## Calculated band gap, surface energy, ionisation energy and mean nearest-neighbour distance of films with (010) faces that contain oxygen

Listed: band gap, surface energy, ionisation energy and mean nearest-neighbour distance of 14 films with (010) faces that contain oxygen. All values were calculated with PBEsol in Quantum ESPRESSO.

| crystal | crystal structure | film | band gap (eV) | surface energy (J/m²) | ionisation energy (eV) | mean nearest-neighbour distance (Å) |
|---|---|---|---|---|---|---|
| CaCdS2O8(010) | Amm2 | 6.9 Å | 3.9 | 0.223 | 7.6 | 1.62 |
| Bi2O3(010) | P2_1/c | 4.0 Å | 3.1 | 0.299 | 5.3 | 2.10 |
| TiO2(010) | Pnma | 3.7 Å | 3.5 | 0.375 | 7.8 | 1.81 |
| HfTiO4(010) | P2_1/m | 7.7 Å | 3.9 | 0.552 | 7.5 | 1.85 |
| TaNbO5(010) | Cm | 3.8 Å | 2.8 | 0.603 | 6.8 | 1.85 |
| ZrTiPb2O6(010) | Amm2 | 12.0 Å | 2.4 | 0.823 | 5.5 | 2.03 |
| In2CuAuO4(010) | C2/m | 6.6 Å | 0.2 | 0.924 | 4.7 | 1.97 |
| LaNbO4(010) | C2/c | 17.1 Å | 3.5 | 1.001 | 6.9 | 1.96 |
| YTaO4(010) | P2_1/c | 9.9 Å | 3.6 | 1.055 | 7.4 | 1.95 |
| ZrHfO4(010) | P2_1/m | 7.1 Å | 3.5 | 1.147 | 5.8 | 2.01 |
| LaBO3(010) | Pnma | 7.6 Å | 3.5 | 1.340 | 6.3 | 1.57 |
| ZrTiO4(010) | P2/c | 11.0 Å | 2.8 | 1.586 | 5.8 | 1.91 |
| Al2SiGeO7(010) | Cm | 7.9 Å | 2.9 | 1.666 | 7.4 | 1.72 |
| Li2HfO3(010) | C2/c | 8.9 Å | 3.2 | 2.598 | 5.6 | 1.94 |

A higher ionisation energy tends to go with a larger band gap, though not in every case. An exception is Al2SiGeO7(010): its ionisation energy is higher than that of ZrHfO4(010) (7.4 eV against 5.8 eV), yet its band gap is smaller (2.9 eV against 3.5 eV).